Using VASP with PBEsol, we calculated the work function, mean nearest-neighbour distance and surface energy of 10 films with (11-20) faces. Here are the numbers.

| crystal | crystal structure | film | work function (eV) | mean nearest-neighbour distance (Å) | surface energy (J/m²) |
|---|---|---|---|---|---|
| SiC(11-20) | NiAs type | 5.7 Å | 6.207 | 1.868 | 1.862 |
| ZrSiC2(11-20) | P3m1 | 8.3 Å | 3.995 | 1.966 | 1.298 |
| Hf2TiCN2(11-20) | P3m1 | 7.9 Å | 3.211 | 2.110 | 3.294 |
| ZrBeSi(11-20) | P6_3/mmc | 3.7 Å | 4.263 | 2.340 | 2.432 |
| Ni2Pt2SiGe(11-20) | P3m1 | 5.9 Å | 4.933 | 2.345 | 1.801 |
| CoCu(11-20) | WC type | 4.9 Å | 4.535 | 2.350 | 2.297 |
| FeCo(11-20) | WC type | 3.6 Å | 4.259 | 2.355 | 2.701 |
| Al3NiCu(11-20) | P-3m1 | 8.1 Å | 4.761 | 2.409 | 1.536 |
| IrRu(11-20) | R-3m | 4.0 Å | 4.765 | 2.513 | 3.283 |
| In3NiPd(11-20) | P3m1 | 8.9 Å | 4.452 | 2.641 | 1.041 |

For this set of crystals, knowing the surface energy tells us little about the work function. Looking at the work function, SiC(11-20) comes out on top with 6.207 eV, and Hf2TiCN2(11-20) comes last with 3.211 eV. The surface energy barely differs between Hf2TiCN2(11-20) (3.294 J/m²) and IrRu(11-20) (3.283 J/m²), yet the work function is 3.211 eV for the first and 4.765 eV for the second.